**Crystals that contain arsenic: band gap, mean nearest-neighbour distance and maximum zone-centre phonon frequency without LO shift**

For 7 crystals that contain arsenic, the band gap, mean nearest-neighbour distance and maximum zone-centre phonon frequency without LO shift given here were computed at the rVV10 level using the unnamed code.

| crystal | band gap (eV) | mean nearest-neighbour distance (Å) | max. phonon at Γ, no LO shift (cm⁻¹) |
|---|---|---|---|
| AlGa2BAs4 (Pmm2) | 0.0 | 2.23 | 614 |
| Sb2As2S3 (R-3m) | 0.0 | 2.71 | 268 |
| SnAsBr (P3m1) | 0.0 | 2.84 | 196 |
| AsTeS2 (P1) | 0.5 | 2.36 | 334 |
| SbAsTe3 (C2/m) | 0.0 | 2.96 | 169 |
| Sb3As (Cm) | 0.0 | 2.78 | 185 |
| MoAsBr (P-6m2) | 0.0 | 2.66 | 214 |

The maximum zone-centre phonon frequencies without LO shift range from 169 cm⁻¹ for SbAsTe3 to 614 cm⁻¹ for AlGa2BAs4. The mean nearest-neighbour distances and maximum zone-centre phonon frequencies without LO shift broadly run against each other: where the mean nearest-neighbour distance is larger, the maximum zone-centre phonon frequency without LO shift is mostly lower.

Sb2As2S3 and MoAsBr run counter to this tendency. Sb2As2S3 has the larger mean nearest-neighbour distance of the two, 2.71 Å against 2.66 Å, but a higher maximum zone-centre phonon frequency without LO shift, 268 cm⁻¹ against 214 cm⁻¹. Splitting the table by whether the crystals contain antimony gives mean maximum zone-centre phonon frequencies without LO shift of 207 cm⁻¹ for those 3 and 340 cm⁻¹ for the rest.